Below are calculated Fermi velocity and density of states near the Fermi level for 11 crystals that contain gold. Method: r2SCAN, program: GPAW. Before these calculations, the structures had been relaxed with PBEsol. Mean atomic mass comes from the formula alone, not from the calculations.

```
crystal	structure	mean Fermi velocity (×10⁵ m/s)	DOS within 0.2 eV of the Fermi level (states/eV per atom)	mean atomic mass (u)
Al3Au	Cu3Au type	12.9	0.3	69.48
Li2GaAu	F-43m	10.9	0.3	70.14
InAuSe2	P3m1	3.5	0.2	117.43
AuPd3	Cu3Au type	3.2	1.1	129.06
AlAu2	I4/mmm	12.3	0.2	140.31
InAuTe2	P3m1	3.3	0.2	141.75
CuAgAuBi	P3m1	8.1	0.4	144.34
LiAu3	Cu3Au type	7.8	0.3	149.46
InAu	R-3m	13.1	0.3	155.89
AuPt3	Cu3Au type	4.4	0.9	195.55
AuPt	R-3m	7.2	0.5	196.03
```

There is no clear trend linking Fermi velocity to density of states near the Fermi level among these crystals. The Fermi velocity runs from 3.2 ×10⁵ m/s for AuPd3 up to 13.1 ×10⁵ m/s for InAu.